### Crystals that contain copper compared by elastic constant C11 and density

Using PET-OMAD-S in UPET, we computed the elastic constant C11 and density of 11 crystals that contain copper. The table summarizes what came out.

```
crystal                C11 (GPa)  density (g/cm³)
TiAl4Cu (P4/nmm)          104.33            3.424
Al3Cu (Cu3Au type)        138.40            4.079
ZnAl4Cu (I422)            143.85            4.306
Cu2Se (Pn-3m)              53.06            5.043
Cu4SeS3 (P3m1)            104.65            5.094
AlCuGe (half-Heusler)      84.78            5.486
In2CuAsTe2 (I-4m2)         81.84            5.897
Cd3Cu3P4 (P-43m)          106.53            5.939
TiCu (P3m1)                85.92            6.630
Cu2AgSn (P-6m2)            95.19            8.498
Ga2CuIr (Heusler)         142.32           12.092
```

Comparing the elastic constant C11 column with the density column, we find no clear pattern between the two. With almost equal elastic constant C11, 143.85 GPa for ZnAl4Cu and 142.32 GPa for Ga2CuIr, the two crystals still differ clearly in density, at 4.306 g/cm³ and 12.092 g/cm³.